**Crystals of two elements, calculated Debye temperature, elastic constant C12, Poisson's ratio and Young's modulus**

Each row gives the Debye temperature, elastic constant C12, Poisson's ratio and Young's modulus of one of 10 crystals of two elements, as calculated with PET-OMat-S in UPET 0.3.1.

```
crystal	elastic Debye temperature (K)	C12 (GPa)	Poisson's ratio	Young's modulus (GPa)
GeSb (rock salt)	198.7	36	0.366	53
GeC3 (P-4m2)	1007.7	38	0.173	487
BSb (wurtzite)	461.8	45	0.174	194
IrSb3 (Im-3)	276.4	52	0.266	138
HfAl2 (cubic Laves)	428.6	56	0.214	205
SnC (P6_3mc)	477.9	68	0.199	214
Co2Ag (I4/mmm)	335.9	77	0.320	141
RuW (P4/mmm)	379.5	135	0.313	327
HfNi2 (cubic Laves)	337.0	136	0.323	185
WMo8 (I4/mmm)	426.2	157	0.302	299
```

Of all entries, GeSb has the highest Poisson's ratio, at 0.366, and GeC3 the lowest, at 0.173. Poisson's ratio and Debye temperature tend to move in opposite directions in this table. RuW and IrSb3 do not fit. The Poisson's ratio is higher for RuW (0.313 against 0.266), while the Debye temperature of RuW is higher (379.5 K against 276.4 K). Compare GeC3 and BSb: Poisson's ratio 0.173 and 0.174, Debye temperature 1007.7 K and 461.8 K. Similar in one, clearly apart in the other.